Below are 6 crystals that contain oxygen. For each one the table gives the shear modulus, mean nearest-neighbour distance, Poisson's ratio and bulk modulus, as calculated with PBE in VASP.

| crystal | structure | shear modulus (GPa) | mean nearest-neighbour distance (Å) | Poisson's ratio | bulk modulus (GPa) |
|---|---|---|---|---|---|
| Ag4SO | P-43m | 1 | 2.1347 | 0.489 | 55.6 |
| NaTi2BiO6 | P4mm | 22 | 1.9591 | 0.345 | 62.5 |
| MgZnO2 | Cmmm | 36 | 1.9706 | 0.357 | 113.5 |
| Y2AsPO8 | I-4m2 | 55 | 1.7513 | 0.310 | 126.4 |
| SrCaSn2O6 | Fm-3m | 85 | 2.2142 | 0.253 | 144.7 |
| BaHfAl2O6 | P4/mmm | 118 | 2.0083 | 0.239 | 186.1 |

The table spans mean nearest-neighbour distance values from 1.7513 Å for Y2AsPO8 up to 2.2142 Å for SrCaSn2O6. In this table, bulk modulus and mean nearest-neighbour distance show no clear relation to each other.